### Results for crystals of two elements: formation energy, elastic constant C11 and bulk modulus

The table below lists the formation energy, elastic constant C11 and bulk modulus of 10 crystals of two elements, as they were calculated with PBEsol in the unnamed code.

| crystal | formation energy (eV/atom) | C11 (GPa) | bulk modulus (GPa) |
|---|---|---|---|
| Pd2Pt7 (P-31m) | -0.02 | 378.90 | 272 |
| TaPt (P4/nmm) | -0.62 | 313.28 | 254 |
| NbMo (CsCl type) | -0.13 | 409.30 | 233 |
| TaNi (P4/nmm) | -0.26 | 298.01 | 230 |
| PtAs (NiAs type) | -0.26 | 192.92 | 161 |
| Al2Co (antifluorite) | -0.28 | 203.61 | 125 |
| PtBi (NiAs type) | -0.26 | 157.22 | 123 |
| InAu2 (I4/mmm) | -0.16 | 113.36 | 113 |
| Sc3O (P6_322) | -1.52 | 157.35 | 90 |
| InBi (zinc blende) | 0.05 | 48.20 | 36 |

The highest bulk modulus in the table was that of Pd2Pt7, 272 GPa, and the lowest was that of InBi, 36 GPa. Crystals with a higher bulk modulus tended to have a higher elastic constant C11 as well. One exception was Pd2Pt7: its bulk modulus was higher than that of NbMo (272 GPa against 233 GPa), yet its elastic constant C11, 378.90 GPa, was lower than the 409.30 GPa of NbMo.